The table lists the density of states at the Fermi level and elastic constant C12 of 8 crystals of space group P3m1 that contain sulfur, calculated with PBE+D3(BJ) in the unnamed code.

<table>
<tr><th>crystal</th><th>DOS at the Fermi level (states/eV per atom)</th><th>C12 (GPa)</th></tr>
<tr><td>PtSeS</td><td>0.141</td><td>63.6</td></tr>
<tr><td>TiSeS</td><td>0.246</td><td>26.5</td></tr>
<tr><td>ReWSeS3</td><td>0.336</td><td>57.2</td></tr>
<tr><td>NbWSeS3</td><td>0.450</td><td>52.2</td></tr>
<tr><td>NbMoSe2S2</td><td>0.498</td><td>50.6</td></tr>
<tr><td>ReMoSe2S2</td><td>0.513</td><td>23.1</td></tr>
<tr><td>NbWTe2S2</td><td>0.808</td><td>33.9</td></tr>
<tr><td>Re2SeS3</td><td>0.864</td><td>14.1</td></tr>
</table>

In most cases, a crystal with a higher density of states at the Fermi level has a lower elastic constant C12. The tendency does not hold for NbWSeS3 and TiSeS: NbWSeS3 has the higher density of states at the Fermi level, 0.450 states/eV per atom against 0.246 states/eV per atom, but a higher elastic constant C12, 52.2 GPa against 26.5 GPa. For the density of states at the Fermi level, the extremes are Re2SeS3 at 0.864 states/eV per atom and PtSeS at 0.141 states/eV per atom.